# Band gap, formation energy, lattice parameter c and volume per atom of crystals of space group Pmm2 that contain lead

The table lists band gap, formation energy, lattice parameter c and volume per atom for 7 crystals of space group Pmm2 that contain lead. All values were calculated with SCAN in VASP 6.6.1.

| crystal | band gap (eV) | formation energy (eV/atom) | c (Å) | volume per atom (Å³) |
|---|---|---|---|---|
| GeSn2Pb | 0.0 | 0.0995 | 6.47 | 33.41 |
| ZrTiPb2O6 | 2.7 | −2.6544 | 4.29 | 13.73 |
| HfPbBi2O6 | 1.1 | −1.8150 | 5.86 | 16.96 |
| Si2Ge3Pb2C | 0.0 | 0.3598 | 6.46 | 22.93 |
| ZrPbBi2O6 | 1.1 | −1.7865 | 5.90 | 17.23 |
| SnPbBi2O6 | 1.0 | −1.2294 | 5.82 | 16.71 |
| TiPbBi2O6 | 1.6 | −1.7503 | 5.96 | 16.80 |

Sort the rows by band gap, and the formation energy mostly falls. TiPbBi2O6 breaks the tendency. With 1.6 eV, its band gap is larger than the 1.1 eV of HfPbBi2O6. Its formation energy of −1.7503 eV/atom is higher than the −1.8150 eV/atom of HfPbBi2O6.